The values in the table were not taken from experiment but calculated with PBEsol in Quantum ESPRESSO 7.5: they gave the density of states near the Fermi level, band gap and density of 9 crystals that contain sodium.

| crystal | structure | DOS within 0.2 eV of the Fermi level (states/eV per atom) | band gap (eV) | density (g/cm³) |
|---|---|---|---|---|
| Ba6NaLiN2 | P-6m2 | 0.76 | 0.0 | 3.672 |
| Cs2NaCoF6 | Fm-3m | 0.76 | 0.0 | 4.742 |
| NaPb | P4/mmm | 0.46 | 0.0 | 6.948 |
| NaLi2Pb | Heusler | 0.42 | 0.0 | 4.830 |
| NaZn2 | cubic Laves | 0.31 | 0.0 | 4.784 |
| Na3Ag2 | P4/mmm | 0.29 | 0.0 | 3.915 |
| NaSrNbBiO6 | F-43m | 0.18 | 0.0 | 5.923 |
| NaLiNb2S6 | R32 | 0.12 | 0.0 | 3.415 |
| NaAuH2O2 | Pm | 0.11 | 0.0 | 6.505 |

We found no clear connection between density of states near the Fermi level and density among these crystals. The highest density in the table belonged to NaPb, at 6.948 g/cm³, while NaLiNb2S6 had the lowest density, at 3.415 g/cm³. We split the table into the 3 crystals that contain lithium and the others. The mean density was 3.972 g/cm³ for the first group and 5.470 g/cm³ for the second. Calculations with PBEsol usually give band gaps that are smaller than those found by measurement.